Listed below are the densities of states near the Fermi level of 12 crystals that contain sulfur, as calculated in VASP with SCAN. Prior to these calculations, the crystal structures were relaxed with PBE. Unlike the other columns, the mean atomic mass is not calculated but is determined by the formula alone.

\begin{tabular}{lrrr}
\hline
crystal & structure & DOS within 0.2 eV of the Fermi level (states/eV per atom) & mean atomic mass (u) \\
\hline
Nb2BiPS4 & P-3m1 & 0.284 & 69.3 \\
LaFeS3 & cubic perovskite & 0.537 & 58.2 \\
Nb2InCoS2 & Pm & 0.485 & 70.6 \\
GaCuS2 & P3m1 & 0.117 & 49.3 \\
ZrSiSnS6 & P3m1 & 0.299 & 47.8 \\
TaBiS2 & R-3m & 0.575 & 113.5 \\
Fe3GeS4O & P-6m2 & 0.510 & 42.7 \\
Na6CS & P-6m2 & 0.191 & 22.8 \\
CdHg3Te2S2 & P4/mmm & 0.488 & 129.2 \\
KNiS2 & C2/c & 0.519 & 40.5 \\
Ta3GeS4O & P-6m2 & 0.322 & 84.4 \\
In2SnTe2S2 & I-4m2 & 0.239 & 95.4 \\
\hline
\end{tabular}

No clear connection between the density of states near the Fermi level and the mean atomic mass can be discerned in these data.